# Table of volume per atom and density of states near the Fermi level for crystals of space group R3m

The table below lists volume per atom and density of states near the Fermi level for 16 crystals of space group R3m. These are calculated values, obtained with PBEsol using VASP.

```
crystal	volume per atom (Å³)	DOS within 0.2 eV of the Fermi level (states/eV per atom)
Ga2SbP	24.183	0.042
SiGe6Sn	23.869	0.032
Ga3In2As4N	22.180	0.092
Si3Ge3Pb2C2	19.285	0.223
Cu5SeS4	17.419	0.774
GaCuSeO	16.101	0.394
ZnPtSeO	14.830	0.401
AlCu2Ag2	14.392	0.297
CoNiPt2Si2	13.452	0.329
NbWSiC	13.399	0.775
Zr2Hf2N3	13.218	0.639
ZnInAuO4	12.946	0.239
Zn2Ga2C3	12.164	0.474
LuZnFeO4	11.685	0.515
CrMoSiC	11.520	0.827
FeCo2	11.025	1.005
```

Crystals with a larger volume per atom tend to have a lower density of states near the Fermi level, though this is a tendency rather than a strict rule. Cu5SeS4 goes against this. Its volume per atom is larger than that of ZnInAuO4 (17.419 Å³ against 12.946 Å³), yet its density of states near the Fermi level is higher (0.774 states/eV per atom against 0.239 states/eV per atom). Splitting the table helps here: the 4 crystals that contain gallium average 18.657 Å³ in volume per atom, the others 14.753 Å³. Ga2SbP has the largest volume per atom, at 24.183 Å³, while FeCo2 has the smallest, at 11.025 Å³. With volumes per atom of 13.452 Å³ and 13.399 Å³, CoNiPt2Si2 and NbWSiC are very close in volume per atom. Their densities of states near the Fermi level, 0.329 states/eV per atom and 0.775 states/eV per atom, are not.